Calculations with WC in GPAW give the work function and density of states near the Fermi level for the 12 films with (010) faces in the table below. The crystal structures used here had been relaxed beforehand with PBE.

| crystal | crystal structure | film | work function (eV) | DOS within 0.2 eV of the Fermi level (states/eV per atom) |
|---|---|---|---|---|
| ZrSi(010) | Cmcm | 14.9 Å | 3.28 | 0.688 |
| TiSi(010) | Cmmm | 8.4 Å | 3.62 | 0.876 |
| ZrTe(010) | Pnma | 7.6 Å | 3.89 | 0.652 |
| TiNbSiGe(010) | Cm | 7.2 Å | 4.24 | 0.763 |
| Fe2Sb3As(010) | – | 13 Å, As at the surface | 4.51 | 0.651 |
| TiNbO4(010) | Cmmm | 10.2 Å | 4.52 | 0.581 |
| FeSb2(010) | Pnnm | 6.5 Å | 4.62 | 1.025 |
| MoP2(010) | Cmc2_1 | 22.5 Å | 4.84 | 0.223 |
| TaW(010) | Cmmm | 9.2 Å | 4.84 | 0.829 |
| PtSi(010) | Pnma | 7.3 Å | 4.93 | 0.398 |
| CoNiB2(010) | Amm2 | 8.8 Å | 5.03 | 0.525 |
| CoReP(010) | Pnma | 7.6 Å | 5.15 | 0.934 |

Of all the crystals in the table, FeSb2(010) has the highest density of states near the Fermi level, 1.025 states/eV per atom, and MoP2(010) the lowest, 0.223 states/eV per atom. Knowing the density of states near the Fermi level of a crystal in this table tells us little about its work function.